The table below lists the surface energy and mean nearest-neighbour distance of 12 films with (10-10) faces that contain sulfur, all calculated with MACE-MPA-0 in MACE 0.3.16.

| crystal | crystal structure | film | surface energy (J/m²) | mean nearest-neighbour distance (Å) |
|---|---|---|---|---|
| CoNiS2(10-10) | P-3m1 | 5.8 Å | 0.393 | 2.27 |
| NiS(10-10) | NiAs type | 14.9 Å | 0.535 | 2.35 |
| MgS(10-10) | wurtzite | 3.5 Å | 0.425 | 2.37 |
| MgZn3Cd2S6(10-10) | P31m | 11.7 Å | 0.293 | 2.37 |
| TiTl2As2S6(10-10) | P-3 | 17.2 Å | 0.201 | 2.41 |
| TiS(10-10) | NiAs type | 5.6 Å | 0.856 | 2.43 |
| Zn2CdHg3Se3S3(10-10) | P31m | 12.4 Å | 0.179 | 2.46 |
| CdS(10-10) | wurtzite | 10.9 Å | 0.294 | 2.52 |
| CaMgS2(10-10) | R-3m | 5.6 Å | 0.810 | 2.57 |
| Hf2S(10-10) | P6_3/mmc | 8.7 Å | 1.767 | 2.58 |
| Cd3Se2S(10-10) | P-3m1 | 10.2 Å | 0.427 | 2.59 |
| Sn3Te2S(10-10) | P-3m1 | 7.5 Å | 0.231 | 2.88 |

- In this set of crystals, the surface energy shows no clear dependence on the mean nearest-neighbour distance.
- The mean nearest-neighbour distances range from 2.27 Å for CoNiS2(10-10) to 2.88 Å for Sn3Te2S(10-10).
- For CaMgS2(10-10) the mean nearest-neighbour distance is 2.57 Å and the surface energy 0.810 J/m². For Hf2S(10-10) the values are 2.58 Å and 1.767 J/m², so only the surface energy differs appreciably.